Results for crystals that contain aluminium: elastic constant C12 and effective hole mass

This table collects the elastic constant C12 and effective hole mass of 9 crystals that contain aluminium. Each value was calculated in VASP with LAK.

| crystal | C12 (GPa) | hole mass (mₑ) |
|---|---|---|
| AlInAs2 (P-4m2) | 23.4 | 0.2 |
| Al3As2P (I-4m2) | 23.9 | 0.3 |
| Al3Sb2As (P3m1) | 31.5 | 0.2 |
| AlSb (wurtzite) | 32.6 | 0.2 |
| AlSb (zinc blende) | 36.3 | 0.2 |
| AlAs (wurtzite) | 45.9 | 0.3 |
| Al2InAsP2 (P3m1) | 46.0 | 0.3 |
| AlP (wurtzite) | 57.8 | 0.5 |
| YScAlN3 (P3m1) | 139.4 | 0.4 |

With 139.4 GPa, the elastic constant C12 of YScAlN3 is the highest in the table. That of AlInAs2, 23.4 GPa, is the lowest. The elastic constant C12 and the effective hole mass tend to rise together: where the elastic constant C12 is higher, the effective hole mass is mostly larger too. The comparison of AlSb (zinc blende) with Al3As2P departs from the trend: the elastic constant C12 is 36.3 GPa for AlSb (zinc blende) and 23.9 GPa for Al3As2P, but the effective hole mass is 0.2 mₑ and 0.3 mₑ, so AlSb (zinc blende) has the smaller value. The elastic constant C12 falls steadily along the series AlP 57.8 GPa, AlAs 45.9 GPa, AlSb (wurtzite) 32.6 GPa, in which one element descends its group of the periodic table.